Computed change in volume per atom and distance to the site's neighbours of point defects in crystals that contain antimony

Here is a table of 10 point defects in crystals that contain antimony with their change in volume per atom and distance to the site's neighbours, all calculated with PET-OMAD-S in UPET 0.3.1.

```json
[
  {"crystal": "GaAlSb2", "crystal structure": "P3m1", "defect": "25% Zn", "change in volume (%)": -0.76, "mean distance to neighbours (Å)": 2.604},
  {"crystal": "GaInSbP", "crystal structure": "P3m1", "defect": "Ge-doped, cell of 36 atoms", "change in volume (%)": -0.78, "mean distance to neighbours (Å)": 2.543},
  {"crystal": "GaIn2SbAs2", "crystal structure": "P3m1", "defect": "Mg-doped, cell of 24 atoms", "change in volume (%)": 0.63, "mean distance to neighbours (Å)": 2.625},
  {"crystal": "Cu3SbS4", "crystal structure": "I-42m", "defect": "6.25% N", "change in volume (%)": -3.14, "mean distance to neighbours (Å)": 1.962},
  {"crystal": "LaPd2Sb2", "crystal structure": "P4/nmm", "defect": "12.5% Ge", "change in volume (%)": -1.73, "mean distance to neighbours (Å)": 2.479},
  {"crystal": "In3SbAs2", "crystal structure": "Cm", "defect": "Mg-doped, cell of 24 atoms", "change in volume (%)": -0.60, "mean distance to neighbours (Å)": 2.668},
  {"crystal": "Rh4SbAs", "crystal structure": "R-3m", "defect": "25% P", "change in volume (%)": -1.18, "mean distance to neighbours (Å)": 2.407},
  {"crystal": "AlGaSbAs", "crystal structure": "P3m1", "defect": "Cd-doped, cell of 48 atoms", "change in volume (%)": 0.57, "mean distance to neighbours (Å)": 2.688},
  {"crystal": "AlGaIn2Sb4", "crystal structure": "P3m1", "defect": "Zn-doped, −2.4% biaxial strain in the (0001) plane, cell of 32 atoms", "change in volume (%)": -0.69, "mean distance to neighbours (Å)": 2.594},
  {"crystal": "Ga6Sb2As3P", "crystal structure": "Cm", "defect": "8.33% S", "change in volume (%)": -0.12, "mean distance to neighbours (Å)": 2.689}
]
```

Of all the entries, Ga6Sb2As3P with 8.33% S comes out with the largest distance to the site's neighbours (2.689 Å) and Cu3SbS4 with 6.25% N with the smallest (1.962 Å). If you compare changes in volume per atom and distances to the site's neighbours, the crystals with the larger changes in volume per atom mostly also have the larger distances to the site's neighbours. The trend does not hold everywhere. Mg-doped GaIn2SbAs2 has a larger change in volume per atom than Ga6Sb2As3P with 8.33% S (0.63 % vs. -0.12 %), and still its distance to the site's neighbours (2.625 Å) is smaller than that of Ga6Sb2As3P with 8.33% S (2.689 Å).